**Calculated ionisation energy, minimum direct gap, electron affinity and surface energy of films that contain titanium**

The table lists ionisation energy, minimum direct gap, electron affinity and surface energy for 7 films that contain titanium, calculated with r2SCAN in VASP.

| crystal | crystal structure | film | ionisation energy (eV) | minimum direct gap (eV) | electron affinity (eV) | surface energy (J/m²) |
|---|---|---|---|---|---|---|
| MgTiO3(001) | C2/m | 6.4 Å | 7.099 | 3.54 | 3.571 | 0.65 |
| ThTi2O6(010) | C2/m | 3.8 Å | 7.266 | 3.81 | 3.457 | 0.90 |
| CdTiO3(10-11) | R-3 | 17.4 Å | 6.393 | 3.26 | 3.220 | 1.20 |
| Sr2ZrTiO6(100) | I4/m | 11.2 Å | 6.350 | 3.45 | 2.917 | 1.21 |
| Sr2TiSnO6(100) | P4/mbm | 8.5 Å | 6.434 | 2.83 | 3.655 | 1.28 |
| MgTi2O5(001) | Cmcm | 5.0 Å | 6.228 | 3.49 | 3.043 | 1.48 |
| TiSi3C4(11-20) | P3m1 | 7.8 Å | 4.790 | 1.00 | 3.793 | 2.39 |

No crystal in the table exceeds TiSi3C4(11-20) in surface energy (2.39 J/m²), and none falls below MgTiO3(001) (0.65 J/m²). Crystals with a higher surface energy tend to have a lower ionisation energy. The tendency fails for ThTi2O6(010) compared with MgTiO3(001). Its surface energy is higher (0.90 J/m² against 0.65 J/m²), but its ionisation energy is higher (7.266 eV against 7.099 eV).